This screening covered 19 crystals of space group C2/m. Their bulk modulus, Young's modulus and maximum zone-centre phonon frequency without LO shift were computed with SevenNet-l3i5 in SevenNet and are collected in the table. The mean atomic mass depends only on the formula, so it is not a result of the calculations.

| crystal | bulk modulus (GPa) | Young's modulus (GPa) | max. phonon at Γ, no LO shift (cm⁻¹) | mean atomic mass (u) |
|---|---|---|---|---|
| TaMoSi2Ge2 | 197 | 221.37 | 387.2 | 79.7 |
| CoNi2Pt3 | 223 | 196.38 | 262.1 | 126.9 |
| ScAlO3 | 154 | 193.01 | 753.6 | 24.0 |
| TiIr3O8 | 232 | 191.79 | 708.4 | 62.7 |
| YAl3O6 | 136 | 184.48 | 845.8 | 26.6 |
| Ta8Ag2O21 | 227 | 179.61 | 887.5 | 64.5 |
| In3WMo2O12 | 172 | 166.99 | 761.6 | 50.7 |
| Mg2Cu3O5 | 129 | 165.93 | 551.0 | 31.9 |
| AlGaCu2O4 | 159 | 165.41 | 722.2 | 36.0 |
| Sr2NbSnO6 | 121 | 140.69 | 499.4 | 48.3 |
| Cu2AgIr | 157 | 135.16 | 220.9 | 106.8 |
| HfMo4N5 | 228 | 126.20 | 608.9 | 63.2 |
| Sr4NbAsO8 | 94 | 123.85 | 638.8 | 46.2 |
| Zr2Nb2ReW | 193 | 120.08 | 263.1 | 123.1 |
| Sc2CoMoO6 | 76 | 93.32 | 620.0 | 34.1 |
| Zn2CuSnO4 | 67 | 74.27 | 588.9 | 47.1 |
| NiPdTe4 | 47 | 42.43 | 198.4 | 112.6 |
| TlBiSeS | 36 | 41.91 | 203.4 | 131.1 |
| NaAu7O4 | 64 | 21.33 | 554.2 | 122.1 |

The highest bulk modulus in the table, 232 GPa, is found for TiIr3O8. At the other end, TlBiSeS has the lowest bulk modulus, 36 GPa. Where the Young's modulus is higher, the bulk modulus is usually higher too. The rule does not hold for every pair. Although ScAlO3 has the higher Young's modulus (193.01 GPa, compared with 126.20 GPa for HfMo4N5), its bulk modulus of 154 GPa is lower than the 228 GPa of HfMo4N5. Likewise, Mg2Cu3O5 has a higher Young's modulus than Zr2Nb2ReW (165.93 GPa and 120.08 GPa), and yet the bulk modulus is lower for Mg2Cu3O5, with 129 GPa as opposed to 193 GPa for Zr2Nb2ReW. Compare HfMo4N5 (Young's modulus 126.20 GPa, bulk modulus 228 GPa) with Sr4NbAsO8 (Young's modulus 123.85 GPa, bulk modulus 94 GPa). The Young's modulus nearly agrees, while the bulk modulus does not.